Listed below are Fermi velocity, Drude plasma energy and formation energy of 9 crystals of three elements. All values were calculated with PBEsol using GPAW 26.7.0.

| crystal | structure | mean Fermi velocity (×10⁵ m/s) | Drude plasma energy (eV) | formation energy (eV/atom) |
|---|---|---|---|---|
| TaGeC2 | R3m | 4.449 | 4.124 | 0.375 |
| Pt2SiGe | P4/mmm | 6.755 | 6.817 | −0.283 |
| TiTaAl2 | P4/mmm | 4.698 | 5.171 | −0.320 |
| LiGa2Pt | Heusler | 10.806 | 7.141 | −0.640 |
| Ti2CN | R3m | 4.042 | 4.223 | −0.878 |
| Zr2CN | R3m | 4.485 | 3.963 | −0.941 |
| Hf2CN | R3m | 5.275 | 4.277 | −0.955 |
| Hf2PC | R-3m | 6.970 | 5.233 | −1.133 |
| Hf2CO | R-3m | 7.247 | 6.064 | −1.831 |

At the ends of the Drude plasma energy range stand Zr2CN, with 3.963 eV, and LiGa2Pt, with 7.141 eV. A higher Drude plasma energy tends to go with a higher Fermi velocity, though not without exceptions. The tendency fails for Ti2CN and Zr2CN: Drude plasma energy 4.223 eV against 3.963 eV, Fermi velocity 4.042 ×10⁵ m/s against 4.485 ×10⁵ m/s. The crystal with the higher Drude plasma energy, Ti2CN, has the lower Fermi velocity. Mean Drude plasma energy: 4.647 eV for the 6 crystals that contain carbon, 6.376 eV for the others. The Drude plasma energy shows no steady trend along Ti2CN 4.223 eV, Zr2CN 3.963 eV, Hf2CN 4.277 eV, where a single element is replaced by the next one down its group.